**Change in volume per atom and distance to the site's neighbours of point defects in crystals that contain hafnium**

For 12 point defects in crystals that contain hafnium I calculated the change in volume per atom and distance to the site's neighbours with PET-OMat-S, using UPET. The results are in the table below.

| crystal | crystal structure | defect | change in volume (%) | mean distance to neighbours (Å) |
|---|---|---|---|---|
| Hf3Si2 | P4/mbm | Ti-doped, cell of 30 atoms | -0.765 | 2.727 |
| HfTi2VO8 | Pm | Ta-doped, cell of 24 atoms | 2.900 | 1.948 |
| LiYZrHf | P3m1 | 11.1% Ta | -0.911 | 3.145 |
| Zr2HfTiO8 | P-42m | 12.5% N | 2.178 | 2.160 |
| HfSi2SnO8 | I-4m2 | 25% B | -1.970 | 1.503 |
| ZrHf4N5 | I4/m | 6.67% Cl | 3.587 | 2.548 |
| HfAlN | Pmn2_1 | 12.5% C | 0.168 | 2.027 |
| ZrHfSi2O8 | P-4m2 | 6.25% N | 0.231 | 1.912 |
| Hf5Ga3 | P6_3/mcm | 10% Nb | -1.246 | 3.220 |
| HfSn3S8 | R-3m | Sb-doped, cell of 48 atoms | 1.825 | 2.913 |
| ZrHf2Ti4N7 | I4mm | 14.3% Cl | 12.975 | 2.826 |
| HfSi2N4 | Pm | 25% Ga | 3.136 | 1.951 |

Change in volume per atom does not follow distance to the site's neighbours in any obvious way in these data.